Listed below are 6 silver-doped crystals together with their distance to the site's neighbours and maximum atomic spin moment, as calculated in VASP 6.6.1 at the r2SCAN level.

```
crystal  crystal structure                      defect  mean distance to neighbours (Å)  max. spin moment of an atom (μB)
ZrO2              P4_2/nmc  Ag-doped, cell of 24 atoms                           2.0806                              0.28
MgZnO2                P3m1  Ag-doped, cell of 36 atoms                           2.1860                              0.38
ZnCdO2                 R3m  Ag-doped, cell of 28 atoms                           2.2027                              0.27
MgO              rock salt  Ag-doped, cell of 32 atoms                           2.2333                              0.43
InN            zinc blende  Ag-doped, cell of 32 atoms                           2.2345                              0.38
Fe                     fcc  Ag-doped, cell of 27 atoms                           2.6187                              2.91
```

There is a tendency, rather than a strict rule, for a larger maximum atomic spin moment to accompany a larger distance to the site's neighbours. Compare Ag-doped ZrO2 with Ag-doped ZnCdO2. The maximum atomic spin moment is 0.28 μB for Ag-doped ZrO2 and 0.27 μB for Ag-doped ZnCdO2, so Ag-doped ZrO2 has the larger maximum atomic spin moment, but its distance to the site's neighbours is smaller: 2.0806 Å against 2.2027 Å. For the distance to the site's neighbours, the extremes are Ag-doped Fe (2.6187 Å) and Ag-doped ZrO2 (2.0806 Å), the former being the largest and the latter the smallest.